Values of elastic constant C12, density, minimum direct gap and formation energy across crystals of space group P-4m2

Using CP2K at the LDA level, we calculated the elastic constant C12, density, minimum direct gap and formation energy of 14 crystals of space group P-4m2. The table summarizes the results.

<table>
<tr><th>crystal</th><th>C12 (GPa)</th><th>density (g/cm³)</th><th>minimum direct gap (eV)</th><th>formation energy (eV/atom)</th></tr>
<tr><td>Zn3CdO4</td><td>94.2</td><td>6.2</td><td>0.170</td><td>-1.485</td></tr>
<tr><td>ZrTiCo2P2</td><td>132.9</td><td>6.4</td><td>1.553</td><td>-1.086</td></tr>
<tr><td>TiSiS4</td><td>0.8</td><td>2.7</td><td>1.058</td><td>-0.938</td></tr>
<tr><td>ZrTiCo2As2</td><td>121.2</td><td>7.6</td><td>1.428</td><td>-0.932</td></tr>
<tr><td>KYMgN2</td><td>65.8</td><td>2.9</td><td>1.648</td><td>-0.876</td></tr>
<tr><td>ZrTiCo2Sb2</td><td>122.9</td><td>8.1</td><td>1.211</td><td>-0.725</td></tr>
<tr><td>SiGeS4</td><td>-2.6</td><td>3.1</td><td>1.449</td><td>-0.564</td></tr>
<tr><td>SiSnS4</td><td>0.7</td><td>3.5</td><td>1.308</td><td>-0.503</td></tr>
<tr><td>GaInN2</td><td>67.7</td><td>6.7</td><td>0.390</td><td>-0.453</td></tr>
<tr><td>Ga2PN</td><td>54.3</td><td>5.1</td><td>0.529</td><td>-0.419</td></tr>
<tr><td>ZrTiCo2Bi2</td><td>122.9</td><td>10.3</td><td>1.072</td><td>-0.390</td></tr>
<tr><td>Al2GaInSb4</td><td>22.6</td><td>5.1</td><td>0.558</td><td>-0.153</td></tr>
<tr><td>SiC3</td><td>22.2</td><td>3.4</td><td>1.869</td><td>0.409</td></tr>
<tr><td>GePbC2</td><td>30.5</td><td>9.0</td><td>1.948</td><td>0.974</td></tr>
</table>

The highest elastic constant C12 belongs to ZrTiCo2P2 (132.9 GPa), the lowest to SiGeS4 (-2.6 GPa). A higher elastic constant C12 mostly goes with a higher density.

The trend does not hold for Zn3CdO4 and GePbC2. Although the elastic constant C12 of Zn3CdO4 is higher (94.2 GPa versus 30.5 GPa), its density, 6.2 g/cm³, is lower than that of GePbC2, 9.0 g/cm³. Another counterexample involves KYMgN2 and SiSnS4. Although KYMgN2 has the higher elastic constant C12 of the two (65.8 GPa against 0.7 GPa), its density of 2.9 g/cm³ is lower than the value of 3.5 g/cm³ for SiSnS4. A mean elastic constant C12 of 125.0 GPa is found for the 4 crystals that contain zirconium, against 35.6 GPa for all others. Calculated densities are expected to be slightly high, since LDA typically underestimates volumes a little.